### Computed formation energy and maximum atomic spin moment, crystals that contain silicon

The data set covers 8 crystals that contain silicon. Their formation energy and maximum atomic spin moment are computed values, from PBE calculations run in VASP 6.6.1.

| crystal | structure | formation energy (eV/atom) | max. spin moment of an atom (μB) |
|---|---|---|---|
| Ta5Fe4Si4 | I4/m | −0.56 | 0.00 |
| HfFeCoSi2 | Pbcm | −0.69 | 0.00 |
| Ti6Co8Ni8Si7 | Fm-3m | −0.66 | 0.00 |
| NbNiSi | Pnma | −0.72 | 0.00 |
| Fe6Si3SnPb2 | P3m1 | 0.03 | 1.35 |
| TiSiN | I4_1md | −0.49 | 0.41 |
| Zr4Fe6CoSi6 | Im-3m | −0.66 | 0.97 |
| Co11Si4Ge | Pm-3m | −0.24 | 1.38 |

In most cases, the entries with a higher formation energy are also those with a larger maximum atomic spin moment. One counter-example is Ta5Fe4Si4, whose formation energy of −0.56 eV/atom is higher than the −0.66 eV/atom of Zr4Fe6CoSi6. Even so, its maximum atomic spin moment is smaller, at 0.00 μB compared with 0.97 μB.